Table of effective electron mass and band gap: crystals of three elements

Below are the effective electron mass and band gap of 6 crystals of three elements, as calculated using r2SCAN in VASP. The mean atomic mass is derived from the formula, not from the calculations.

```
crystal    structure  electron mass (mₑ)  mean atomic mass (u)  band gap (eV)
Ge3Sn3N8        R-3m                0.16                  49.0          0.912
Al2Ga3As5      I-4m2                0.10                  63.8          1.464
LaCuO2          R-3m                0.75                  58.6          2.779
TlPbBr3         Pnma                0.42                 130.3          2.862
Ti2SnO6           C2                1.87                  34.5          4.181
Si3CO8            P1                0.58                  18.7          6.616
```

At the top of the range for band gap is Si3CO8, with 6.616 eV. At the bottom is Ge3Sn3N8, with 0.912 eV. Crystals whose band gap is larger mostly show a larger effective electron mass as well.

Compare Al2Ga3As5 with Ge3Sn3N8: band gap 1.464 eV against 0.912 eV, effective electron mass 0.10 mₑ against 0.16 mₑ. Here the larger band gap comes with a smaller effective electron mass, contrary to the tendency. Averaged over the 3 crystals that contain oxygen, the band gap is 4.525 eV. For the others the mean is 1.746 eV.